The minimum direct gap, effective electron mass and effective hole mass of crystals that contain selenium

This table brings together 9 crystals that contain selenium and reports their minimum direct gap, effective electron mass and effective hole mass, which we compute with LDA (VWN) in FLEUR. All calculations start from structures that PBEsol had already relaxed. The formula alone determines the mean atomic mass, so this column is not a calculated result.

```
crystal,structure,minimum direct gap (eV),electron mass (mₑ),hole mass (mₑ),mean atomic mass (u)
KNaSe,P4/nmm,2.0,0.263,2.37,47
Mg3Se2S,P3m1,2.4,0.201,0.56,44
LaCuSeO,P4/nmm,1.4,0.567,0.53,74
BeSe,wurtzite,4.0,0.391,0.44,44
CdPbSeS,R3m,0.8,0.205,0.42,108
MgZnSe2,R3m,1.4,0.117,0.29,62
ZnCdSeS,Pmm2,0.8,0.089,0.21,72
ZnSe,zinc blende,1.1,0.083,0.20,72
Zn2TeSe,P3m1,0.4,0.072,0.18,84
```

Zn2TeSe has the smallest effective electron mass of the set and LaCuSeO the largest, with 0.072 mₑ and 0.567 mₑ. As a rule, the crystals with the larger effective electron mass also show the larger effective hole mass. One exception involves LaCuSeO and KNaSe. Although LaCuSeO has the larger effective electron mass, with 0.567 mₑ against 0.263 mₑ, its effective hole mass of 0.53 mₑ is smaller than that of KNaSe, 2.37 mₑ.